**Comparing crystals of space group R32 by density and effective electron mass**

What follows is a set of 16 crystals of space group R32, with the density and effective electron mass of each worked out by calculation with PBEsol in Quantum ESPRESSO 7.5.

\begin{tabular}{lrr}
\hline
crystal & density (g/cm³) & electron mass (mₑ) \\
\hline
LaYAl2S6 & 4.04 & 0.80 \\
LaYAl2Se6 & 5.51 & 0.78 \\
Na2NbAsO6 & 3.68 & 0.61 \\
BaHfAl2O6 & 7.16 & 0.53 \\
BaTiAl2O6 & 5.18 & 1.01 \\
SrSc2TiO6 & 4.32 & 1.07 \\
KLiNb2O6 & 4.59 & 0.48 \\
KMg2BO3F2 & 2.06 & 0.59 \\
LiBe2BO3F2 & 2.36 & 0.66 \\
Mg6AsP2Br3 & 2.92 & 0.22 \\
SrHfAl2O6 & 6.80 & 0.65 \\
YAlO3 & 4.81 & 0.49 \\
KLiTa2O6 & 6.99 & 0.48 \\
SrTiGa2O6 & 5.66 & 1.10 \\
MgHfO3 & 7.34 & 0.69 \\
GaInO3 & 6.91 & 0.18 \\
\hline
\end{tabular}

No crystal in the table has an effective electron mass above that of SrTiGa2O6, which comes to 1.10 mₑ, and none falls below that of GaInO3, at 0.18 mₑ. In this table, the effective electron mass does not rise or fall in any consistent way with the density.